### Density of states near the Fermi level, maximum shift of a host atom and defect formation energy for a set of point defects in crystals that contain molybdenum

Calculated values of density of states near the Fermi level, maximum shift of a host atom and defect formation energy are reported here for 10 point defects in crystals that contain molybdenum. All calculations used PBE as implemented in the unnamed code.

| crystal | crystal structure | defect | DOS within 0.4 eV of the Fermi level (states/eV per atom) | max. shift of a host atom (Å) | defect formation energy (eV) |
|---|---|---|---|---|---|
| W3MoSi8 | C2/m | H interstitial, cell of 37 atoms | 0.15 | 0.15 | 1.4 |
| W2MoSi4Ge2 | Imm2 | W vacancy, cell of 26 atoms | 0.18 | 0.12 | 2.6 |
| TiMo2Si6 | C222 | Ti vacancy, cell of 35 atoms | 0.30 | 0.12 | 3.1 |
| WMoN2 | Pmm2 | W vacancy, cell of 31 atoms | 0.46 | 0.10 | −2.2 |
| Al5Mo | R-3c | Mo vacancy, cell of 35 atoms | 0.31 | 0.08 | 2.9 |
| Mo | bcc | H interstitial, cell of 33 atoms | 0.66 | 0.08 | 0.6 |
| NbMoN2 | P3m1 | Mo-on-Nb antisite (site 2 of 2), cell of 32 atoms | 0.33 | 0.07 | 1.1 |
| MoP | WC type | Mo vacancy, cell of 35 atoms | 0.42 | 0.05 | 0.8 |
| AlW3Mo2N6 | Cm | N vacancy (next to 1 Al, 1 Mo and 4 W), cell of 35 atoms | 0.34 | 0.05 | 1.8 |
| WMo | Cmmm | Mo vacancy, cell of 31 atoms | 0.56 | 0.03 | 3.1 |

The data show a tendency for maximum shift of a host atom to decrease as density of states near the Fermi level increases: entries with a higher density of states near the Fermi level mostly have a smaller maximum shift of a host atom. The W vacancy in WMoN2 and the Mo-on-Nb antisite in NbMoN2 do not follow this tendency. The W vacancy in WMoN2 has the higher density of states near the Fermi level (0.46 states/eV per atom against 0.33 states/eV per atom), but its maximum shift of a host atom is larger (0.10 Å against 0.07 Å). The defects are neutral, and their energies refer to atoms exchanged with the pure elements.